### Band gaps of crystals that contain nitrogen

The following table contains calculated band gaps for 8 crystals that contain nitrogen. The calculations used PBE as implemented in CP2K. These calculations used structures relaxed in advance with PBEsol. Values of the mean atomic mass were not calculated but follow from the composition stated in the formula. Whether each of these crystals can be prepared is not determined by such calculations. Some are known only as theoretical structures.

```json
[
  {"crystal": "Hf2Ti2AlN3", "structure": "P-3m1", "band gap (eV)": 0.0, "mean atomic mass (u)": 65.21},
  {"crystal": "Ta2NbV3N6", "structure": "P-6", "band gap (eV)": 0.0, "mean atomic mass (u)": 57.64},
  {"crystal": "YAl3N4", "structure": "Pm-3m", "band gap (eV)": 1.5, "mean atomic mass (u)": 28.23},
  {"crystal": "Y3ScSi6N8O6", "structure": "Cm", "band gap (eV)": 2.7, "mean atomic mass (u)": 28.68},
  {"crystal": "TaMo3N4", "structure": "C2/m", "band gap (eV)": 0.0, "mean atomic mass (u)": 65.60},
  {"crystal": "Y2ScAlN4", "structure": "R-3m", "band gap (eV)": 0.3, "mean atomic mass (u)": 38.22},
  {"crystal": "HfTaNbN3", "structure": "I4mm", "band gap (eV)": 0.0, "mean atomic mass (u)": 82.39},
  {"crystal": "YScInN3", "structure": "I4mm", "band gap (eV)": 0.6, "mean atomic mass (u)": 48.45}
]
```

The mean atomic mass of YAl3N4 (28.23 u) is close to that of Y3ScSi6N8O6 (28.68 u). Their band gap, however, differs clearly, at 1.5 eV and 2.7 eV. Where the mean atomic mass is higher, the band gap is mostly smaller.

Y3ScSi6N8O6 departs from this tendency: its mean atomic mass is higher than that of YAl3N4 (28.68 u against 28.23 u), yet its band gap is larger (2.7 eV against 1.5 eV). Among the crystals, the 4 that contain yttrium average 1.3 eV in band gap, against 0.0 eV for the remainder.